This table holds calculated density, mean nearest-neighbour distance and formation energy for 8 crystals of space group R-3m that contain tellurium. The method was LDA, and the program was CP2K 2026.2. Mean atomic mass comes from the formula, not from the calculations.

```
crystal	density (g/cm³)	mean nearest-neighbour distance (Å)	formation energy (eV/atom)	mean atomic mass (u)
Mg4CdTe4Se	5.320	2.907	-0.746	79.90
Zn2TeSe	6.971	2.680	-0.277	84.33
GaGeTe	5.589	2.483	-0.222	89.98
As8Te9	6.557	2.819	-0.005	102.81
NaLaTe2	5.314	3.189	-1.395	104.27
Al2Bi2Te3	7.185	2.825	-0.266	122.10
Bi2TeSe2	8.044	2.935	-0.251	140.70
Bi8Te9	8.292	3.081	-0.183	165.90
```

The density spans from 5.314 g/cm³ for NaLaTe2 to 8.292 g/cm³ for Bi8Te9. In most cases, where the mean atomic mass is higher, the density is higher.

The trend fails for NaLaTe2 against Zn2TeSe. Mean atomic mass: 104.27 u and 84.33 u. Density: 5.314 g/cm³ and 6.971 g/cm³. The density of NaLaTe2 is lower despite the higher mean atomic mass. NaLaTe2 is less dense than Zn2TeSe, although its atoms are heavier. The reason is volume. The volume per atom of NaLaTe2 is 32.6 Å³. For Zn2TeSe it is 20.1 Å³. Density is mass over volume per atom. Group 1: the 3 crystals that contain bismuth, mean density 7.840 g/cm³. Group 2: all others, mean density 5.950 g/cm³.